## Crystals of space group I4mm that contain oxygen: shear modulus, elastic constant C44 and elastic constant C13

This table contains shear modulus, elastic constant C44 and elastic constant C13 of 10 crystals of space group I4mm that contain oxygen. The values come from MACE-MPA-0 calculations run in MACE 0.3.16.

```
crystal      shear modulus (GPa)  C44 (GPa)  C13 (GPa)
KLi2CuO2                   16.79          8         31
La3YCl4O4                  18.05          6         47
BaSr2CaSb2O                21.92         18         20
La3BiCl4O4                 24.09         18         46
Ca4BiSbO                   31.16         29         24
Ca4BiAsO                   31.51         29         21
Ca4BiPO                    32.81         31         21
HfTiN2O                    38.47         23         92
SmCuBiO4                   47.60         34         57
Sr3HfRuO7                  66.15         60         91
```

The elastic constant C44 ranges from 6 GPa for La3YCl4O4 to 60 GPa for Sr3HfRuO7. Shear modulus and elastic constant C44 tend to move together here. Crystals with a higher shear modulus mostly show a higher elastic constant C44. HfTiN2O and Ca4BiSbO do not follow this tendency. HfTiN2O has the higher shear modulus (38.47 GPa against 31.16 GPa), but its elastic constant C44 is lower (23 GPa against 29 GPa).